### Density of states near the Fermi level and work function for films that contain cobalt

The table below lists the density of states near the Fermi level and work function of 19 films that contain cobalt. All values were calculated with r2SCAN in the unnamed code. Before these calculations, the crystal structures had been relaxed with a different method, PBEsol.

```
crystal	crystal structure	film	DOS within 0.2 eV of the Fermi level (states/eV per atom)	work function (eV)
MgCo2(10-10)	P6_3/mmc	12.3 Å	0.67	3.748
Mn2Fe2Co(100)	C2/m	17.2 Å	0.74	4.043
CoNiSi2(010)	Pmc2_1	11.5 Å	0.43	4.175
CoAgSn2(100)	Pmn2_1	5.8 Å	0.76	4.208
InCo3Ni3Pd2(11-20)	–	8 Å, In at the surface	0.90	4.268
CaZrCo4Si4(010)	C2/m	7.6 Å	0.62	4.280
FeCo2(11-20)	P-6m2	4.9 Å	0.88	4.367
CoGe(100)	C2/m	11.4 Å	0.62	4.507
Co4Pd3(100)	C2/m	15.6 Å	0.82	4.550
FeCo2Ni2(100)	C2/m	14.2 Å	0.91	4.578
Fe3CoNiPd(010)	Cm	7.2 Å	0.76	4.591
FeCo2Ni3(110)	P4mm	6.9 Å	0.93	4.606
NbCo6Ge6(10-11)	P6/mmm	3.7 Å	0.74	4.747
AlCo(110)	CsCl type	10.0 Å	0.52	4.925
MnFe2Co(110)	P4/mmm	3.9 Å	0.91	4.934
Fe2Co(010)	–	8 Å, Fe at the surface	0.57	4.966
CoMo(101)	P4/mmm	12.8 Å	0.90	5.075
Mn3Co3Br2F10(100)	–	10 Å, Br at the surface	0.19	5.349
Co3Se3S(001)	–	11 Å, S at the surface	0.81	5.363
```

In this table, the work function and the density of states near the Fermi level are not related in any clear way. A similar work function does not mean a similar density of states near the Fermi level: MnFe2Co(110) and Fe2Co(010) have 4.934 eV and 4.966 eV, but 0.91 states/eV per atom and 0.57 states/eV per atom.